Crystals that contain oxygen: band gap and effective electron mass

This table covers 9 crystals that contain oxygen. For each of them it gives the band gap and effective electron mass. The values come from revTPSS calculations run in VASP. The geometries come from a prior relaxation with PBEsol.

```
crystal     structure  band gap (eV)  electron mass (mₑ)
Ba3Ti2SnO9       Pmm2           2.42               1.389
SiGeSn2O8         I-4           1.79               0.205
LaCo3B4O12        R32           1.14               1.905
La4MgZnO8        Cmmm           1.47               0.531
La2MgO4        I4/mmm           2.40               0.524
LaLuSi2O7          C2           4.84               0.481
ScTaO4         Cmc2_1           3.53               1.918
WSnO5          Pmc2_1           1.55               1.304
NbPb2BiO6        Pmm2           1.44               0.558
```

The largest effective electron mass in the table belongs to ScTaO4, with 1.918 mₑ. The smallest belongs to SiGeSn2O8, with 0.205 mₑ. A crystal's effective electron mass gives no clear hint of its band gap in this set.